For 12 sheets that contain tellurium, the layer spacing and work function were calculated with PBE+D3(BJ) using VASP, and the results are collected in the table below.

```
crystal                     form  layer spacing (Å)  work function (eV)
Pt3Te2                  4 layers             8.2118                3.76
Ce2TeI2      parallel, I over Ce            10.9644                3.79
FeRuTeC                 2 layers             8.1121                4.15
WTeC                    2 layers             8.3745                4.28
FeTe                    2 layers             6.3789                4.32
VTe2                    2 layers             6.5109                4.57
SiTe2    turned 180°, Te over Si             6.5401                4.70
ZrTe2       parallel, Te over Te             7.3804                4.85
HfTeSe                  5 layers             6.3819                4.86
IrTe2                   3 layers             5.3490                4.88
Ti2PTe2                 2 layers             9.3122                4.91
In2Te3                  2 layers             9.3719                5.22
```

In terms of layer spacing, the extremes are Ce2TeI2 (10.9644 Å) and IrTe2 (5.3490 Å). The work function does not appear to follow the layer spacing in any consistent way here.